MACE-MPA-0 calculations in MACE 0.3.16 gave the mean nearest-neighbour distance and density listed here for 13 crystals that contain zinc. The mean atomic mass was not calculated but followed from the formula.

```
crystal,structure,mean nearest-neighbour distance (Å),density (g/cm³),mean atomic mass (u)
ZnSiO3,Ibam,1.703,3.2,28.3
MgZnAs2O7,C2,1.780,4.3,32.0
ZnCoO3,R-3,1.907,5.9,34.5
V4ZnC3,P6_3/mmc,2.122,6.0,38.1
MgZnO2,I4_1/amd,2.124,5.1,30.4
Mg2ZnO3,P-3m1,2.131,4.6,27.0
ZnAlC,half-Heusler,2.281,4.7,34.8
ZnCd2O3,P-3m1,2.287,7.6,56.4
Zn3Be3Te2Se3S,P31m,2.329,4.7,62.3
ZnBe3Cd2Te3Se3,P31m,2.406,5.1,78.1
Zn4Se3S,Cm,2.429,4.8,66.3
ZnCd3S4,I-42m,2.447,4.5,66.4
Eu3Zn6AsP5,P31m,2.567,5.9,71.9
```

In most pairs of crystals, the one with the larger mean nearest-neighbour distance also had the higher mean atomic mass. Against this tendency, Mg2ZnO3 had a larger mean nearest-neighbour distance than MgZnAs2O7 (2.131 Å and 1.780 Å) but a lower mean atomic mass (27.0 u and 32.0 u).